### Computed electron affinity, band gap and ionisation energy of selected films that contain tin

Listed are 9 films that contain tin with their electron affinity, band gap and ionisation energy, as calculated by MS2 in VASP. The geometries were taken from an earlier relaxation with r2SCAN.

| crystal | crystal structure | film | electron affinity (eV) | band gap (eV) | ionisation energy (eV) |
|---|---|---|---|---|---|
| SiSn(11-20) | wurtzite | 8.5 Å, H-capped | 3.1 | 1.891 | 5.033 |
| HfSnS4(110) | Imma | 10.4 Å | 5.0 | 1.429 | 6.410 |
| Si2GeSn(11-20) | R3m | 4.1 Å, H-capped | 2.8 | 2.461 | 5.269 |
| HfSnO4(100) | Cmmm | 10.2 Å | 6.0 | 1.409 | 7.367 |
| GeSnO4(001) | I4_1/a | 8.0 Å | 6.4 | 1.634 | 8.068 |
| GeSnSb2Te5(010) | Cm | 12.4 Å | 4.0 | 0.573 | 4.591 |
| SnS2(110) | I-42d | 11.7 Å | 4.8 | 1.974 | 6.740 |
| SnO2(0001) | P3_221 | 10.4 Å | 5.5 | 2.067 | 7.542 |
| Zn2SnO4(010) | Pbam | 14.6 Å | 4.7 | 1.545 | 6.261 |

Crystals with a larger electron affinity tend to have a higher ionisation energy as well, though not without exceptions. The tendency does not hold for GeSnSb2Te5(010) compared with Si2GeSn(11-20). With electron affinity values of 4.0 eV and 2.8 eV, their ionisation energies are 4.591 eV and 5.269 eV, so the ionisation energy of GeSnSb2Te5(010) is lower. The electron affinity is largest for GeSnO4(001), with 6.4 eV, and smallest for Si2GeSn(11-20), with 2.8 eV.